## Data for point defects in crystals that contain sulfur: gap between filled and empty levels and defect formation energy

Listed below are the gap between filled and empty levels and defect formation energy of 13 point defects in crystals that contain sulfur. All values were obtained from calculations with r2SCAN+D3(BJ) in GPAW.

| crystal | crystal structure | defect | gap between filled and empty levels (eV) | defect formation energy (eV) |
|---|---|---|---|---|
| Mo4Se5S3 | Cm | Se-on-S antisite (site 1 of 3), cell of 24 atoms | 0.93 | 0.5 |
| SnS2 | CdI2 type | H interstitial, cell of 28 atoms | 0.00 | 1.0 |
| Bi2Sb2Te3S3 | R3m | Bi vacancy (next to 6 S), cell of 29 atoms | 0.00 | 2.5 |
| W2Se3S | P-6m2 | Se-on-W antisite (site 1 of 3), cell of 36 atoms | 0.00 | 5.3 |
| SnSeS | P3m1 | S-on-Sn antisite (site 3 of 4), cell of 36 atoms | 0.94 | 2.4 |
| Mo3TeSeS4 | Cm | Te interstitial, cell of 28 atoms | 0.65 | 4.9 |
| GaInS2 | P6_3mc | In-on-Ga antisite, cell of 32 atoms | 1.50 | 0.1 |
| Hf2Sn2Se5S3 | Pm | Se vacancy (site 4 of 5), cell of 23 atoms | 0.00 | 2.2 |
| Mo4Se3S5 | Cm | Se-on-S antisite (site 4 of 5), cell of 24 atoms | 0.93 | 0.5 |
| GeSnS4 | P3m1 | Sn-on-Ge antisite, cell of 24 atoms | 1.04 | -0.8 |
| Mo4TeSeS6 | Cm | Mo vacancy (site 4 of 4), cell of 23 atoms | 0.02 | 5.1 |
| Ga8Te2Se3S3 | P1 | Te vacancy (site 2 of 2), cell of 31 atoms | 0.47 | 1.9 |
| Mo2Se3S | P3m1 | Se-on-S antisite, cell of 24 atoms | 0.90 | 0.4 |

Crystals with a larger gap between filled and empty levels mostly have a lower defect formation energy. An exception is found in the Te interstitial in Mo3TeSeS4 and the H interstitial in SnS2: the Te interstitial in Mo3TeSeS4 has the larger gap between filled and empty levels of the two (0.65 eV against 0.00 eV), yet its defect formation energy is higher than that of the H interstitial in SnS2 (4.9 eV against 1.0 eV). Similarly, the tendency is not reproduced in the comparison of the S-on-Sn antisite in SnSeS with the Se-on-S antisite in Mo2Se3S. Of the two, the S-on-Sn antisite in SnSeS has the larger gap between filled and empty levels (0.94 eV, compared with 0.90 eV for the Se-on-S antisite in Mo2Se3S), while its defect formation energy (2.4 eV) is higher than that of the Se-on-S antisite in Mo2Se3S (0.4 eV).

For the defect energies, neutral defects were assumed, and atoms were taken as exchanged with the pure elements.